Calculated band gap and volume per atom for 9 crystals that contain sulfur follow. Method: PBE, program: the unnamed code. The mass column is derived from the formula alone.

```
crystal	structure	band gap (eV)	volume per atom (Å³)	mean atomic mass (u)
Hg5PbS6	Pm	0.312	28.1	116.88
Zn3SeS2	P3m1	1.346	21.3	56.54
In4SeS3	Pm	1.331	26.8	79.30
Se3S5	I4/mmm	0.000	19.3	49.65
Au2BiSbS4	Cc	1.267	34.0	106.61
KTaS3	R3c	0.724	23.5	63.25
Zn3CdTe2SeS	Cm	0.662	27.0	84.35
BaLi2GeS4	I-42m	2.134	22.9	44.01
Na2LiBi3S6	C2/m	1.433	23.6	72.68
```

- A larger volume per atom generally goes with a higher mean atomic mass, though not in every case.
- Au2BiSbS4 and Hg5PbS6 break the pattern. Volume per atom: 34.0 Å³ for Au2BiSbS4, 28.1 Å³ for Hg5PbS6. Mean atomic mass: 106.61 u for Au2BiSbS4, 116.88 u for Hg5PbS6, so the mean atomic mass of Au2BiSbS4 is lower.
- The largest volume per atom in the table belongs to Au2BiSbS4 (34.0 Å³), the smallest to Se3S5 (19.3 Å³).

Volumes from PBE tend to be a little too large, which makes densities a little too low.